Listed below are 18 films with (11-20) faces with their minimum direct gap and ionisation energy, all calculated with r2SCAN+rVV10 using VASP 6.6.1. The structures were not relaxed with the method used here but with r2SCAN.

```
crystal          crystal structure             film  minimum direct gap (eV)  ionisation energy (eV)
SiSn(11-20)               wurtzite  4.2 Å, H-capped                      3.2                     5.6
KInS2(11-20)                  R-3m            7.9 Å                      3.0                     5.5
In2AsP(11-20)                 P3m1            8.4 Å                      1.6                     5.5
NaCNO(11-20)                   R3m            3.5 Å                      5.7                     6.9
Al2SbAs(11-20)                 R3m            4.2 Å                      2.2                     5.7
SiGe2C(11-20)                 P3m1            3.5 Å                      0.2                     4.6
MgSiO3(11-20)                  R3c            9.7 Å                      4.3                     6.8
GaBN2(11-20)                  P3m1            8.6 Å                      2.4                     5.4
CsClO3(11-20)                  R3m            9.5 Å                      5.9                     6.7
MgTe(11-20)               wurtzite            9.1 Å                      3.3                     6.2
SiGeSn(11-20)                 P3m1  4.2 Å, H-capped                      2.2                     5.1
PdTeSe(11-20)                 P3m1            3.9 Å                      1.0                     4.8
Zr2HfS6(11-20)               P-3m1            9.4 Å                      0.8                     5.4
MgZnO2(11-20)                 P3m1            6.5 Å                      2.7                     5.9
Ge3Sn(11-20)                   R3m  4.2 Å, H-capped                      2.2                     5.0
Al2CO(11-20)                 P-6m2            8.6 Å                      2.9                     5.3
AlGa2As3(11-20)               P3m1           10.0 Å                      1.5                     5.3
MgBeHgS3(11-20)               P3m1            3.9 Å                      2.8                     6.2
```

Crystals with a larger minimum direct gap tend to have a higher ionisation energy. Compared with Al2SbAs(11-20), Al2CO(11-20) goes against the tendency. Its minimum direct gap is larger (2.9 eV against 2.2 eV), but its ionisation energy is lower (5.3 eV against 5.7 eV). Another exception concerns Ge3Sn(11-20) and Zr2HfS6(11-20). The minimum direct gap of Ge3Sn(11-20) is larger (2.2 eV against 0.8 eV), but its ionisation energy is lower (5.0 eV against 5.4 eV for Zr2HfS6(11-20)).